We calculated the volume per atom and minimum direct gap of 12 crystals of space group R3m that contain selenium with PBEsol, using Quantum ESPRESSO. The results are given in the table.

```
crystal,volume per atom (Å³),minimum direct gap (eV)
Na2Li2SeO,16.6,1.620
LiAlSe2,22.7,0.750
Ge5Te2Se2S,23.0,0.355
Zn3BeCd3Se7,23.9,0.775
YInSeS,26.1,1.712
Zn3Cd3SnSe7,26.4,0.524
MgHgSe2,27.5,0.180
SrMgTeSe,27.6,1.808
NaSbTeSe,28.0,1.205
Sb3AsSe3,29.0,1.198
Zn3Cd2Te4Se,29.2,0.514
Mg2TeSe,29.6,1.659
```

No clear relation between the volume per atom and the minimum direct gap is apparent in these data. The minimum direct gap ranges from 0.180 eV for MgHgSe2 to 1.808 eV for SrMgTeSe.